**Computed band gaps for a set of crystals that contain oxygen**

The following table holds the band gaps of 19 crystals that contain oxygen. The values come from calculations in VASP with MVS. Before these calculations, all structures had been relaxed with r2SCAN. The mean atomic mass requires no calculation. It is fixed by the formula.

| crystal | structure | mean atomic mass (u) | band gap (eV) |
|---|---|---|---|
| Sc6O | P-31m | 41 | 0.00 |
| WSiO4 | Pmm2 | 46 | 0.00 |
| SrCaO2 | P4/mmm | 40 | 4.01 |
| Al2O3 | Cmcm | 20 | 5.89 |
| Ti6O | P-31m | 43 | 0.00 |
| ZrTiV2O8 | P1 | 31 | 0.00 |
| Sr2HfTiO6 | I4/m | 50 | 3.23 |
| TiVO4 | Pnc2 | 27 | 0.00 |
| SrCu2O3 | Cmmm | 44 | 0.00 |
| MgGeO3 | Cmcm | 29 | 4.15 |
| SrHfO3 | I4/mcm | 63 | 4.94 |
| Ba3Sc2HfO9 | P-3m1 | 55 | 0.00 |
| SrTiO3 | I4/mcm | 37 | 2.34 |
| Y2TaN3O | Immm | 60 | 0.80 |
| SrPbO2 | P4/mmm | 82 | 0.24 |
| HfO2 | P4_2/nmc | 70 | 5.58 |
| Sr2FeO3 | Immm | 47 | 0.00 |
| LiO | P6_3/mmc | 11 | 2.82 |
| Sr3PbO4 | Pm-3m | 67 | 1.61 |

Ordering the crystals by band gap gives no recognisable order in the mean atomic mass. The 4 crystals that contain hafnium have a mean band gap of 3.44 eV, the others a mean of 1.46 eV.